## Table of effective hole mass, effective electron mass and formation energy for crystals of three elements

This entry lists 19 crystals of three elements together with their effective hole mass, effective electron mass and formation energy, which I obtained from PBE+D3(BJ) calculations in CP2K. The mean atomic mass is determined by the formula and is not a computed result.

| crystal | hole mass (mₑ) | electron mass (mₑ) | formation energy (eV/atom) | mean atomic mass (u) |
|---|---|---|---|---|
| Ga4As3P (Cm) | 0.10 | 0.041 | -0.32 | 67 |
| GaIn3Se4 (Cm) | 0.11 | 0.070 | -0.47 | 91 |
| GaIn3Se4 (P3m1) | 0.12 | 0.071 | -0.50 | 91 |
| In2SeS (P-6m2) | 0.16 | 0.092 | -0.55 | 85 |
| Ga3InS4 (P3m1) | 0.36 | 0.176 | -0.67 | 57 |
| CdZnS2 (P3m1) | 0.47 | 0.147 | -0.78 | 60 |
| ZnSn3O4 (P4mm) | 0.49 | 0.484 | -1.17 | 61 |
| Sn3Se5S (R3) | 0.57 | 0.262 | -0.37 | 87 |
| Ca4SbI5 (I4/mmm) | 0.57 | 0.384 | -1.69 | 92 |
| Sn5Se2S8 (P3m1) | 0.58 | 0.386 | -0.45 | 67 |
| SnSeS (P3m1) | 0.58 | 0.298 | -0.41 | 77 |
| Si5PbC6 (P31m) | 0.66 | 0.361 | 0.03 | 35 |
| TlSbO2 (P4mm) | 0.84 | 0.301 | -0.94 | 90 |
| CdSnO2 (P2_1/m) | 1.09 | 0.448 | -1.06 | 66 |
| ZnHgCl4 (P-4m2) | 1.11 | 0.488 | -0.96 | 68 |
| ZnSn3O4 (I4mm) | 1.19 | 0.329 | -1.18 | 61 |
| Li7AgO4 (P-43m) | 1.84 | 0.538 | -1.61 | 18 |
| GeSeS (Ima2) | 2.03 | 0.512 | -0.27 | 61 |
| AlB3N4 (P-6m2) | 2.33 | 0.876 | -0.65 | 14 |

The largest effective electron mass here belongs to AlB3N4, at 0.876 mₑ. At the other end is Ga4As3P, with 0.041 mₑ. I see the effective hole mass and the effective electron mass rising together in most cases: a crystal with a larger effective hole mass usually has a larger effective electron mass. Compare TlSbO2 with ZnSn3O4 (P4mm): the first has the larger effective hole mass (0.84 mₑ against 0.49 mₑ) and still the smaller effective electron mass (0.301 mₑ against 0.484 mₑ). The 4 crystals that contain gallium have a mean effective electron mass of 0.089 mₑ, the others one of 0.394 mₑ.